Calculated Poisson's ratio and longitudinal speed of sound of crystals of four elements

The table lists the Poisson's ratio and longitudinal speed of sound of 14 crystals of four elements, calculated with PET-OMAD-S in UPET. The mean atomic mass is independent of the calculations, being determined by the formula.

| crystal | structure | Poisson's ratio | longitudinal speed of sound (km/s) | mean atomic mass (u) |
|---|---|---|---|---|
| Cu3Au4PdSn4 | C2/m | 0.383 | 3.5 | 129.98 |
| Mg4Ag4Bi3Sb | P-43m | 0.381 | 3.2 | 106.45 |
| HfVSiGe | Cm | 0.356 | 4.7 | 82.54 |
| Li2Ga2Se3S | Cm | 0.316 | 3.8 | 52.79 |
| Zr2SiGe3N8 | Cm | 0.315 | 7.4 | 38.61 |
| LaLuV2O8 | I-4m2 | 0.313 | 5.4 | 45.31 |
| Lu3ScAu4Sn4 | P-43m | 0.306 | 3.6 | 152.72 |
| MgSn2PbTe4 | Imma | 0.274 | 3.3 | 122.42 |
| Ta2NbVC4 | Pmm2 | 0.269 | 6.8 | 69.22 |
| AlGaAsP | Pm | 0.269 | 5.7 | 50.65 |
| Hf3TiNb2N6 | C2/m | 0.260 | 6.4 | 71.10 |
| Li2HfMoO6 | R3 | 0.241 | 5.7 | 38.43 |
| Be2GeSnP4 | I-4 | 0.240 | 6.2 | 41.66 |
| YSc4InN6 | C2/m | 0.229 | 8.0 | 38.97 |

The longitudinal speed of sound broadly decreases as the Poisson's ratio increases across the table. Zr2SiGe3N8 is an exception: its Poisson's ratio is higher than that of AlGaAsP (0.315 against 0.269), yet its longitudinal speed of sound is higher (7.4 km/s against 5.7 km/s). Cu3Au4PdSn4 has the highest Poisson's ratio in the table, at 0.383, and YSc4InN6 the lowest, at 0.229.

Calculations of this kind do not show whether all of these crystals can be made, and some of them exist only on paper.